# Log entry: formation energy, density and lattice parameter a of crystals of space group Im-3m

Table of formation energy, density and lattice parameter a for 9 crystals of space group Im-3m. The calculations were done in the unnamed plane-wave code with r2SCAN.

```
crystal,formation energy (eV/atom),density (g/cm³),a (Å)
Al3Ni4Ge,-0.5229,6.833,5.736
AlNi4Ge3,-0.1380,8.127,5.809
GaNi4Ge3,-0.0621,8.742,5.833
Al4Rh3Ru,-1.1111,8.161,5.950
InNi4Ge3,0.0382,8.868,5.968
Au5W3,0.8047,18.957,6.457
Ta3In5,0.4471,11.557,6.847
Ti4Co7Ge6,-0.4359,7.895,7.591
Li3W4O12,-2.2519,6.937,7.685
```

Density and lattice parameter a look unrelated in this set, at least as far as we can tell from the table.